Point defects in crystals that contain lead: distance to the site's neighbours and change in volume per atom

This table gives distance to the site's neighbours and change in volume per atom for 11 point defects in crystals that contain lead. None of these values are measured. They come from rVV10 calculations carried out in the unnamed code.

```
crystal	crystal structure	defect	mean distance to neighbours (Å)	change in volume (%)
PbO	Pbcm	Al-doped, cell of 32 atoms	1.8165	-1.99
SnPb3O4	I4mm	Sb-doped, cell of 32 atoms	2.1183	-1.68
Pb2Bi2Te5	P-3m1	12.5% Ga	2.7558	-0.99
SnPbSeS	Pmc2_1	25% Sb	3.0697	-0.85
Pb3I5Br	P3m1	Te-doped, cell of 36 atoms	3.1580	-0.81
PbI2	P3m1	Te-doped, cell of 36 atoms	3.1643	-0.80
SnPbTeSe	R3m	Bi-doped, cell of 28 atoms	3.1273	-0.53
PbSb4Te7	P-3m1	8.33% Sn	3.1898	-0.17
Ge2SnPbSe4	Pm	Ga-doped, +2.25% biaxial strain in the (001) plane, cell of 32 atoms	2.7938	-0.14
PbSeO3	P2_1/m	Au-doped, cell of 30 atoms	2.8322	0.31
SnPbTeSe2	R3m	I-doped, cell of 35 atoms	3.3428	0.95
```

The change in volume per atom and the distance to the site's neighbours tend to go together in this table: a larger change in volume per atom usually comes with a larger distance to the site's neighbours. The trend does not hold for Ga-doped Ge2SnPbSe4 and Te-doped Pb3I5Br. The change in volume per atom is -0.14 % for Ga-doped Ge2SnPbSe4 and -0.81 % for Te-doped Pb3I5Br, while the distance to the site's neighbours is 2.7938 Å and 3.1580 Å respectively, so the distance to the site's neighbours of Ga-doped Ge2SnPbSe4 is smaller. Averaged over the 3 crystals that contain oxygen, the distance to the site's neighbours is 2.2557 Å. For the remaining crystals the mean is 3.0752 Å. The distance to the site's neighbours is largest for I-doped SnPbTeSe2 (3.3428 Å) and smallest for Al-doped PbO (1.8165 Å).